The 8 crystals of space group Fm-3m in the table were treated with PBEsol in VASP 6.6.1, and their mean nearest-neighbour distance, density and minimum direct gap are given as calculated. The mean atomic mass is not a calculated result but follows directly from the chemical formula.

```
crystal	mean nearest-neighbour distance (Å)	mean atomic mass (u)	density (g/cm³)	minimum direct gap (eV)
Sr2AlBiO6	2.1015	50.7	6.71	0.252
Cs2RbBiCl6	2.9955	77.3	3.41	3.904
LuTaGe2O6	2.1580	59.7	7.38	1.446
Cs2RbAsBr6	2.9764	90.6	3.86	2.850
K2LaCuCl6	2.7306	49.3	2.93	2.439
K3LaCl6	3.0043	46.9	2.15	4.493
K2AgBiCl6	2.8472	60.8	3.40	2.672
Cs2LiLuCl6	2.7816	66.0	4.03	5.173
```

At the top of the density scale stands LuTaGe2O6 with 7.38 g/cm³, at the bottom K3LaCl6 with 2.15 g/cm³. Ordered by mean nearest-neighbour distance, the crystals fall roughly into the reverse order of density. One departure from this trend concerns Cs2RbAsBr6 and K2LaCuCl6. Although the mean nearest-neighbour distance of Cs2RbAsBr6 is larger (2.9764 Å versus 2.7306 Å), its density is higher (3.86 g/cm³ versus 2.93 g/cm³). Averaged over the 5 crystals that contain chlorine, the density is 3.18 g/cm³, against 5.98 g/cm³ for the rest.